**Table of density and mean nearest-neighbour distance for crystals of space group C2/m that contain molybdenum**

Below are the density and mean nearest-neighbour distance of 16 crystals of space group C2/m that contain molybdenum. The calculations used PBEsol as implemented in GPAW.

```json
[
  {"crystal": "Ta2Nb2Mo2C3", "density (g/cm³)": 10.84, "mean nearest-neighbour distance (Å)": 2.1371},
  {"crystal": "WMoSi2Ge2", "density (g/cm³)": 9.43, "mean nearest-neighbour distance (Å)": 2.6299},
  {"crystal": "Al6FeMo", "density (g/cm³)": 4.59, "mean nearest-neighbour distance (Å)": 2.6460},
  {"crystal": "W3Mo2", "density (g/cm³)": 15.88, "mean nearest-neighbour distance (Å)": 2.7179},
  {"crystal": "Ag3Mo5", "density (g/cm³)": 10.55, "mean nearest-neighbour distance (Å)": 2.5810},
  {"crystal": "Ti5MoC6", "density (g/cm³)": 5.69, "mean nearest-neighbour distance (Å)": 2.1416},
  {"crystal": "V3MoSe8", "density (g/cm³)": 6.59, "mean nearest-neighbour distance (Å)": 2.4622},
  {"crystal": "Ga6FeMo", "density (g/cm³)": 8.10, "mean nearest-neighbour distance (Å)": 2.6472},
  {"crystal": "Ta5MoC6", "density (g/cm³)": 13.70, "mean nearest-neighbour distance (Å)": 2.2049},
  {"crystal": "MoAs2", "density (g/cm³)": 8.20, "mean nearest-neighbour distance (Å)": 2.5352},
  {"crystal": "In6FeMo", "density (g/cm³)": 8.90, "mean nearest-neighbour distance (Å)": 2.8792},
  {"crystal": "Ta2WMo2", "density (g/cm³)": 15.12, "mean nearest-neighbour distance (Å)": 2.7320},
  {"crystal": "WMoSi4", "density (g/cm³)": 8.12, "mean nearest-neighbour distance (Å)": 2.5947},
  {"crystal": "TaW2Mo2", "density (g/cm³)": 15.49, "mean nearest-neighbour distance (Å)": 2.7157},
  {"crystal": "AgMo7", "density (g/cm³)": 10.46, "mean nearest-neighbour distance (Å)": 2.6670},
  {"crystal": "WMo2N3", "density (g/cm³)": 11.78, "mean nearest-neighbour distance (Å)": 2.1536}
]
```

Knowing the density of a crystal in this table tells little about its mean nearest-neighbour distance. Of all entries, In6FeMo has the largest mean nearest-neighbour distance (2.8792 Å) and Ta2Nb2Mo2C3 the smallest mean nearest-neighbour distance (2.1371 Å).